### Band gaps of crystals of two elements

For 10 crystals of two elements, the band gaps below were computed with PBE+D3 using SIESTA 5.4.2. All structures had been relaxed with PBE first. Mean atomic mass comes from the formula, not from the calculations.

| crystal | structure | band gap (eV) | mean atomic mass (u) |
|---|---|---|---|
| Ca2Bi | I4/mmm | 0.000 | 96.38 |
| Au2S3 | Fdd2 | 0.000 | 98.02 |
| InP | wurtzite | 0.601 | 72.90 |
| In2O3 | R-3c | 0.862 | 55.53 |
| Ge3N4 | I-43d | 1.508 | 39.13 |
| SiC | P6_3mc | 1.768 | 20.05 |
| SnO2 | P3_221 | 1.883 | 50.24 |
| AlP | wurtzite | 1.961 | 28.98 |
| SiO2 | rutile | 4.912 | 20.03 |
| Al2O3 | R-3c | 5.726 | 20.39 |

In most pairs of crystals, the one with the higher mean atomic mass has the smaller band gap. The trend fails for AlP against SiC. With the higher mean atomic mass (28.98 u against 20.05 u), AlP has the larger band gap (1.961 eV against 1.768 eV). The 4 crystals that contain oxygen average 3.346 eV in band gap, the others 0.973 eV.